Let's look at 10 films with (11-20) faces. We use the unnamed code with PBEsol to calculate their surface energy, density of states near the Fermi level and work function, and the table sums them up.

```
crystal            crystal structure    film  surface energy (J/m²)  DOS within 0.2 eV of the Fermi level (states/eV per atom)  work function (eV)
HfTiNbN3(11-20)                 P3m1   4.6 Å                    2.8                                                        0.6                3.62
PdTe(11-20)                NiAs type  10.4 Å                    0.7                                                        0.6                4.67
VMoN2(11-20)                   P-6m2   7.0 Å                    2.9                                                        0.6                4.38
TaGe2(11-20)                  P6_222   6.6 Å                    1.8                                                        0.5                4.26
Hf2Ti2C3N(11-20)                R-3m   6.3 Å                    3.4                                                        0.4                3.39
Al6NiCuPt2(11-20)               P3m1   6.2 Å                    1.6                                                        0.4                4.74
ZrTiC2(11-20)                   R-3m   9.5 Å                    3.6                                                        0.4                3.50
ZnBe6Ni(11-20)                  R-3m   3.7 Å                    1.8                                                        0.3                4.98
Si2Ge3C(11-20)                  P3m1   5.6 Å                    0.8                                                        0.2                4.69
HfCu2P2(11-20)                 P-3m1   9.4 Å                    1.4                                                        0.2                4.45
```

ZnBe6Ni(11-20) has the largest work function in the table, 4.98 eV, and Hf2Ti2C3N(11-20) has the smallest, 3.39 eV. If we compare any two crystals, the one with the higher surface energy most often has the smaller work function.

Compare ZnBe6Ni(11-20) with PdTe(11-20). With 1.8 J/m² against 0.7 J/m², ZnBe6Ni(11-20) has the higher surface energy, yet its work function of 4.98 eV comes out larger than the 4.67 eV we find for PdTe(11-20). We get a mean work function of 3.50 eV for the 3 crystals that contain titanium and 4.60 eV for all the others.